Calculations with PBEsol in VASP 6.6.1 provide the longitudinal speed of sound, mean nearest-neighbour distance and Debye temperature of 14 crystals that contain rubidium, which are set out in the table below.

\begin{tabular}{lrrrr}
\hline
crystal & structure & longitudinal speed of sound (km/s) & mean nearest-neighbour distance (Å) & elastic Debye temperature (K) \\
\hline
RbK3F4 & Pm-3m & 4.322 & 2.70 & 295 \\
RbLuS2 & R-3m & 4.112 & 2.83 & 271 \\
Rb2NaTi2AgO6 & C2 & 4.425 & 2.08 & 247 \\
CsRbNaYCl6 & F-43m & 3.441 & 2.84 & 204 \\
RbKCl2 & P4/mmm & 3.470 & 3.21 & 199 \\
RbK3ZnP2 & R3m & 3.548 & 2.84 & 193 \\
RbMnSb & P4/nmm & 2.816 & 3.00 & 178 \\
RbLuTe2 & R-3m & 3.024 & 3.17 & 177 \\
Cs3RbCl4 & Im-3m & 2.918 & 3.49 & 173 \\
Rb3KZnP2 & R3m & 3.129 & 2.86 & 169 \\
Rb4KNaAu2O2 & P4/mmm & 2.759 & 2.77 & 169 \\
CsRbPt3S4 & Fmm2 & 2.344 & 2.62 & 133 \\
RbICl2 & R-3m & 2.245 & 2.78 & 122 \\
RbTlBr4 & P2\_1/c & 2.126 & 2.83 & 105 \\
\hline
\end{tabular}

No clear relation between the mean nearest-neighbour distance and the longitudinal speed of sound emerges from these results. Within this set, Cs3RbCl4 has the largest mean nearest-neighbour distance, at 3.49 Å, whereas Rb2NaTi2AgO6 has the smallest mean nearest-neighbour distance, at 2.08 Å.